# Minimum optical phonon frequency, elastic constant C11 and elastic constant C33 of crystals of space group P4_2/mmc

Using UPET 0.3.1 with PET-MAD-S 1.6, we computed the minimum optical phonon frequency, elastic constant C11 and elastic constant C33 of 10 crystals of space group P4_2/mmc. The table gives the values.

| crystal | min. optical phonon at Γ (cm⁻¹) | C11 (GPa) | C33 (GPa) |
|---|---|---|---|
| SrHgN | 53.23 | 131.03 | 79.4 |
| TiPtMo2 | 56.84 | 349.23 | 301.2 |
| TaPtMo2 | 38.23 | 407.24 | 345.0 |
| SrInN | -206.55 | 114.28 | 76.6 |
| LiPbN | -170.32 | 105.24 | 124.9 |
| NiCu2O3 | 34.71 | 242.76 | 410.5 |
| LiPbAs | -137.88 | 66.47 | 44.9 |
| NbPtMo2 | 55.50 | 367.75 | 347.4 |
| LiPbP | -141.16 | 70.21 | 51.7 |
| SrAgN | 37.06 | 194.72 | 93.4 |

At the top of the range for minimum optical phonon frequency was TiPtMo2 with 56.84 cm⁻¹. At the bottom was SrInN with -206.55 cm⁻¹. There was a general trend in the table for the elastic constant C11 to be higher when the minimum optical phonon frequency was higher. Comparing LiPbAs with SrInN gave an exception. LiPbAs had a higher minimum optical phonon frequency, -137.88 cm⁻¹ against -206.55 cm⁻¹, and still an elastic constant C11 that was lower, 66.47 GPa against 114.28 GPa. For the 3 crystals that contain lead, the mean minimum optical phonon frequency came to -149.79 cm⁻¹, compared with 9.86 cm⁻¹ for the others.

We recorded imaginary phonon frequencies as negative numbers in the table. Any such value indicated that the structure was not stable as it stood.